Calculations with r2SCAN in VASP 6.6.1 provide the volume per atom and density of 9 crystals of three elements, which are given in the table below. The column with the mean atomic mass requires no calculation, since it is determined by the formula alone.

| crystal | structure | mean atomic mass (u) | volume per atom (Å³) | density (g/cm³) |
|---|---|---|---|---|
| KSnI3 | cubic perovskite | 107.70 | 48.1 | 3.722 |
| CsMgBr3 | P6_3/mmc | 79.39 | 33.2 | 3.976 |
| SiGeSn2 | R3m | 84.53 | 28.1 | 4.997 |
| LaInPt | P-62m | 149.60 | 24.0 | 10.350 |
| Zr5ZnPb3 | P6_3/mcm | 127.01 | 22.1 | 9.562 |
| Li2Sc2Sn | P4/mbm | 44.50 | 20.2 | 3.653 |
| Nb4WMo3 | P4/mmm | 105.41 | 16.7 | 10.471 |
| Ti3GeO8 | Pm | 28.69 | 15.4 | 3.088 |
| Re2MoO9 | P4/mmm | 51.03 | 13.4 | 6.309 |

In general, a higher density goes together with a higher mean atomic mass. Re2MoO9 and KSnI3 form an exception: with density values of 6.309 g/cm³ and 3.722 g/cm³, the mean atomic mass of Re2MoO9 (51.03 u) is lower than that of KSnI3 (107.70 u). KSnI3 has heavier atoms than Re2MoO9, yet it is less dense. The reason is that each atom occupies more volume, at 48.1 Å³ against 13.4 Å³. The 3 crystals that contain tin have a mean density of 4.124 g/cm³, while the others have one of 7.293 g/cm³. Although the density is almost equal for KSnI3 (3.722 g/cm³) and Li2Sc2Sn (3.653 g/cm³), the mean atomic mass differs markedly, at 107.70 u against 44.50 u.